Below are 14 point defects in crystals that contain oxygen. For each, maximum shift of a host atom and gap between filled and empty levels were calculated with PBEsol, using VASP.

| crystal | crystal structure | defect | max. shift of a host atom (Å) | gap between filled and empty levels (eV) |
|---|---|---|---|---|
| LiO | P6_3/mmc | O vacancy, cell of 31 atoms | 0.179 | 2.281 |
| K2ZrO3 | Pnma | He interstitial, cell of 25 atoms | 0.168 | 3.863 |
| ZrHfO4 | I4_1/a | Zr interstitial, cell of 25 atoms | 0.219 | 0.724 |
| LiLa4AuO8 | Cmmm | Au-on-La antisite (site 2 of 2), cell of 28 atoms | 0.386 | 1.742 |
| K2NbSbO6 | Pmm2 | H interstitial, cell of 31 atoms | 0.237 | 0.000 |
| Si3GeO8 | P2/m | Si-on-Ge antisite, cell of 48 atoms | 0.081 | 3.929 |
| Cs2O | R-3m | Li interstitial, cell of 37 atoms | 0.971 | 0.000 |
| HfSnO4 | Cmmm | Hf-on-Sn antisite, cell of 24 atoms | 0.007 | 2.498 |
| AlInCu2O4 | P2/m | In-on-Al antisite, cell of 32 atoms | 0.229 | 0.956 |
| Sc2AlGaO6 | R3 | Al-on-Sc antisite (site 2 of 2), cell of 40 atoms | 0.151 | 4.302 |
| WMoO6 | P4mm | O vacancy (next to 1 W), cell of 31 atoms | 0.404 | 0.000 |
| ScAlCu2O4 | C2/m | Al-on-Sc antisite, cell of 32 atoms | 0.154 | 1.969 |
| MgGeO3 | C2/m | O vacancy (next to 1 Ge and 2 Mg), cell of 29 atoms | 0.229 | 2.817 |
| Si3Bi4O12 | I-43d | Si-on-Bi antisite, cell of 38 atoms | 0.208 | 1.649 |

Where the maximum shift of a host atom is larger, the gap between filled and empty levels is mostly smaller. Compare the Au-on-La antisite in LiLa4AuO8 and the Zr interstitial in ZrHfO4. For the Au-on-La antisite in LiLa4AuO8, the maximum shift of a host atom is 0.386 Å, for the Zr interstitial in ZrHfO4 it is 0.219 Å. So the maximum shift of a host atom of the Au-on-La antisite in LiLa4AuO8 is larger. But the gap between filled and empty levels of the Au-on-La antisite in LiLa4AuO8, 1.742 eV, is larger than that of the Zr interstitial in ZrHfO4, 0.724 eV. The O vacancy in MgGeO3 and the Al-on-Sc antisite in ScAlCu2O4 likewise do not follow the tendency. For the O vacancy in MgGeO3, the maximum shift of a host atom is 0.229 Å. For the Al-on-Sc antisite in ScAlCu2O4, it is 0.154 Å. The gap between filled and empty levels is 2.817 eV for the O vacancy in MgGeO3 and 1.969 eV for the Al-on-Sc antisite in ScAlCu2O4. So the O vacancy in MgGeO3 has the larger maximum shift of a host atom, but its gap between filled and empty levels is larger. The maximum shift of a host atom is largest for the Li interstitial in Cs2O (0.971 Å) and smallest for the Hf-on-Sn antisite in HfSnO4 (0.007 Å).